Screening results: band gaps for crystals of space group P-1

Using GPAW 26.7.0 with HSE06@PBE, we computed the band gaps for a set of 15 crystals of space group P-1, listed in the table that follows. The crystal structures were relaxed beforehand with PBEsol. One column, the mean atomic mass, is simply worked out from the formula rather than calculated.

```
crystal        mean atomic mass (u)  band gap (eV)
Ca2MgP2H4O10                   17.4            7.5
Ca2MgAs2H4O10                  22.0            6.0
SrCaMg2O8                      25.4            5.3
Ca2MgSb2H4O10                  26.9            4.5
Ca2MgBi2H4O10                  36.1            3.0
Zr2SiSnO8                      38.1            4.7
KTlAs2F12                      38.8            6.0
YNbO4                          41.0            5.3
In2PO5                         42.6            3.3
BaCdAs2O7                      46.5            4.4
Ag2PbP2O7                      49.7            3.7
TaNbO5                         50.6            4.8
Ba2LaRuO6                      61.1            2.1
Na2ZrSe3                       62.4            2.3
La3CI5                        118.1            0.5
```

The mean atomic mass and the band gap pull in opposite directions. A higher mean atomic mass usually means a smaller band gap. Compare TaNbO5 with Ca2MgBi2H4O10: the mean atomic mass is higher for TaNbO5 (50.6 u against 36.1 u), while the band gap is larger (4.8 eV against 3.0 eV). The same happens with YNbO4 and Ca2MgSb2H4O10. Although YNbO4 has the higher mean atomic mass of the two (41.0 u versus 26.9 u), its band gap is larger, with 5.3 eV for YNbO4 against 4.5 eV for Ca2MgSb2H4O10. Averaged over the 12 crystals that contain oxygen, the band gap is 4.5 eV. For the others it is 2.9 eV. Moving down a group changes the band gap in a steady downward way here: Ca2MgP2H4O10 7.5 eV, Ca2MgAs2H4O10 6.0 eV, Ca2MgSb2H4O10 4.5 eV, Ca2MgBi2H4O10 3.0 eV.